Listed below are 8 crystals with the zinc-blende structure together with their minimum direct gaps. These quantities were computed with HSE06@PBE, and the calculations were run in GPAW. The atomic positions and cell shapes were taken from earlier relaxations carried out with r2SCAN. The column for mean atomic mass is derived from the composition of each crystal rather than from the calculations.

| crystal | mean atomic mass (u) | minimum direct gap (eV) |
|---|---|---|
| ZnTe | 96 | 2.083 |
| ZnO | 41 | 2.442 |
| AlAs | 51 | 2.795 |
| BSb | 66 | 3.397 |
| BAs | 43 | 4.099 |
| BP | 21 | 4.313 |
| GeC | 42 | 4.515 |
| BN | 12 | 10.607 |

The values of the minimum direct gap span the interval between 2.083 eV, found for ZnTe, and 10.607 eV, found for BN. The table shows a tendency for the mean atomic mass to decrease as the minimum direct gap increases, such that crystals with a larger minimum direct gap mostly have a lower mean atomic mass. One deviation concerns BSb and ZnO. The minimum direct gap is larger for BSb, at 3.397 eV against 2.442 eV, but the mean atomic mass of BSb, 66 u, is higher than that of ZnO, 41 u.